Below, the mean nearest-neighbour distance, density of states near the Fermi level and work function of 10 films that contain gold are shown. These values were obtained from revPBE calculations in SIESTA 5.4.2.

\begin{tabular}{lrrrrr}
\hline
crystal & crystal structure & film & mean nearest-neighbour distance (Å) & DOS within 0.2 eV of the Fermi level (states/eV per atom) & work function (eV) \\
\hline
Ag2Au(0001) & CdI2 type & 14.5 Å & 2.96 & 0.29 & 4.36 \\
Cd5Ag3Au2(11-20) & – & 8 Å, Au at the surface & 2.88 & 0.41 & 3.66 \\
AuSn4(001) & Ccce & 10.0 Å & 2.88 & 0.49 & 4.05 \\
LaMgAlAu(110) & F-43m & 12.7 Å & 3.01 & 0.56 & 3.01 \\
La3InCu6Au2(110) & – & 7 Å, Au at the surface & 2.80 & 0.59 & 2.53 \\
TiZn2Ni2Au(110) & P4mm & 8.4 Å & 2.52 & 0.71 & 3.86 \\
AuO2(001) & – & 7 Å, Au at the surface & 2.12 & 1.28 & 6.18 \\
Fe2Au(111) & – & 7 Å, Fe at the surface & 2.79 & 1.37 & 4.01 \\
Ag2AuO6(001) & – & 7 Å, Ag at the surface & 2.11 & 1.64 & 6.29 \\
Cu2AuO6(001) & – & 7 Å, Cu at the surface & 2.03 & 1.95 & 6.47 \\
\hline
\end{tabular}

- On the whole, the density of states near the Fermi level is lower in crystals whose mean nearest-neighbour distance is larger. The trend is not without exceptions.
- One exception is LaMgAlAu(110) compared with Cd5Ag3Au2(11-20): LaMgAlAu(110) has the larger mean nearest-neighbour distance of the two (3.01 Å against 2.88 Å), yet its density of states near the Fermi level is higher (0.56 states/eV per atom against 0.41 states/eV per atom).
- The mean nearest-neighbour distance is almost equal for La3InCu6Au2(110) (2.80 Å) and Fe2Au(111) (2.79 Å). The density of states near the Fermi level, however, is 0.59 states/eV per atom for La3InCu6Au2(110) and 1.37 states/eV per atom for Fe2Au(111).
- The density of states near the Fermi level ranges from 0.29 states/eV per atom for Ag2Au(0001) to 1.95 states/eV per atom for Cu2AuO6(001).